## Crystals that contain selenium: calculated Poisson's ratio, volume per atom and Young's modulus

We calculate the Poisson's ratio, volume per atom and Young's modulus of 6 crystals that contain selenium with LDA in GPAW, and the table below gives the results.

| crystal | structure | Poisson's ratio | volume per atom (Å³) | Young's modulus (GPa) |
|---|---|---|---|---|
| SiSe2 | CdI2 type | 0.2242 | 20.5 | 70.38 |
| CaMgSe2 | P4/mmm | 0.2345 | 22.3 | 98.38 |
| ZnAl2Se4 | I-4 | 0.2540 | 22.7 | 70.00 |
| ScAlSe3 | P3m1 | 0.2839 | 23.2 | 52.94 |
| CsRbMgSe2 | P-4m2 | 0.3263 | 32.9 | 28.93 |
| Na3PSe4 | I-43m | 0.3634 | 22.4 | 22.57 |

We see Young's modulus and Poisson's ratio move in opposite directions in most rows: a crystal with a higher Young's modulus usually has a lower Poisson's ratio. CaMgSe2 and SiSe2 go against this tendency: CaMgSe2 has the higher Young's modulus (98.38 GPa against 70.38 GPa), yet its Poisson's ratio is higher, 0.2345 against 0.2242. CaMgSe2 has the highest Young's modulus in the table, 98.38 GPa, and Na3PSe4 has the lowest Young's modulus, 22.57 GPa.